# Calculated values of mean nearest-neighbour distance and density of states near the Fermi level for crystals that contain titanium

For 14 crystals that contain titanium, the table gives the mean nearest-neighbour distance and density of states near the Fermi level as we calculate them with r2SCAN, using VASP.

```
crystal       structure  mean nearest-neighbour distance (Å)  DOS within 0.2 eV of the Fermi level (states/eV per atom)
ZrTiMo2Si4           Pm                                 2.51                                                      0.659
Ti2CuRu          P4/mmm                                 2.65                                                      0.922
ZrTiSi4            F222                                 2.60                                                      0.330
Ti2CoPtSi4           Pm                                 2.42                                                      0.536
TiAs        zinc blende                                 2.48                                                      0.887
MgTiInC           P-6m2                                 2.39                                                      0.293
Ti4Sb2AsP          P2/m                                 2.55                                                      0.647
Ti2V               Cmcm                                 2.64                                                      1.216
TiNb3N4           Pm-3m                                 2.20                                                      0.492
TiW2               Fmmm                                 2.71                                                      0.923
ZrTi2C3           P-3m1                                 2.22                                                      0.132
TiPt              P2_13                                 2.63                                                      1.052
Ti2O3              R-3c                                 2.01                                                      0.454
TiCoN2             P3m1                                 1.91                                                      0.463
```

In most cases, a larger mean nearest-neighbour distance goes with a higher density of states near the Fermi level. ZrTiSi4 and Ti2CoPtSi4 go against this tendency: ZrTiSi4 has the larger mean nearest-neighbour distance (2.60 Å against 2.42 Å), yet its density of states near the Fermi level is lower, 0.330 states/eV per atom against 0.536 states/eV per atom.

The comparison of MgTiInC with TiCoN2 gives a further exception. Although MgTiInC has the larger mean nearest-neighbour distance, with 2.39 Å against 1.91 Å, its density of states near the Fermi level (0.293 states/eV per atom) is lower than the value for TiCoN2 (0.463 states/eV per atom). With almost equal mean nearest-neighbour distance, 2.60 Å for ZrTiSi4 and 2.63 Å for TiPt, the two crystals still differ clearly in density of states near the Fermi level (0.330 states/eV per atom and 1.052 states/eV per atom). Of all entries, TiW2 shows the largest mean nearest-neighbour distance (2.71 Å) and TiCoN2 the smallest mean nearest-neighbour distance (1.91 Å).